You'll find 10 point defects in crystals that contain tellurium listed below together with their change in volume per atom and distance to the site's neighbours, each calculated with SevenNet-l3i5 using SevenNet.

| crystal | crystal structure | defect | change in volume (%) | mean distance to neighbours (Å) |
|---|---|---|---|---|
| ZnCdTe2 | P3m1 | 12.5% As | −2.17 | 2.568 |
| KLiTe | P4/nmm | Ni-doped, +1.5% biaxial strain in the (001) plane, cell of 24 atoms | −0.66 | 2.747 |
| Mg3Te2Se | I-4m2 | 6.67% Mn | −0.52 | 2.645 |
| ZnCd3Te4 | P-43m | Ga-doped, cell of 32 atoms | 0.28 | 2.714 |
| Zn3Hg3TeSe5 | P3m1 | 6.67% Bi | 0.35 | 2.870 |
| MgTe2 | Pa-3 | I-doped, cell of 24 atoms | 0.43 | 3.039 |
| Ge4Te3Se | Pm | Br-doped, cell of 32 atoms | 0.70 | 2.872 |
| Ge3TeSeS | Cm | Sb-doped, cell of 24 atoms | 1.00 | 2.752 |
| ReTe2 | Pa-3 | 6.25% Bi | 1.02 | 2.813 |
| MnCdTe2 | Cmmm | I-doped, cell of 32 atoms | 2.17 | 3.172 |

Of all the crystals here, I-doped MnCdTe2 has the largest change in volume per atom (2.17 %) and ZnCdTe2 with 12.5% As the smallest (−2.17 %). If you compare two crystals, the one with the larger distance to the site's neighbours usually has the larger change in volume per atom as well. Take I-doped MgTe2 and ReTe2 with 6.25% Bi, which do not fit: the distance to the site's neighbours of I-doped MgTe2 is larger (3.039 Å, against 2.813 Å for ReTe2 with 6.25% Bi), whilst its change in volume per atom is smaller (0.43 %, against 1.02 %).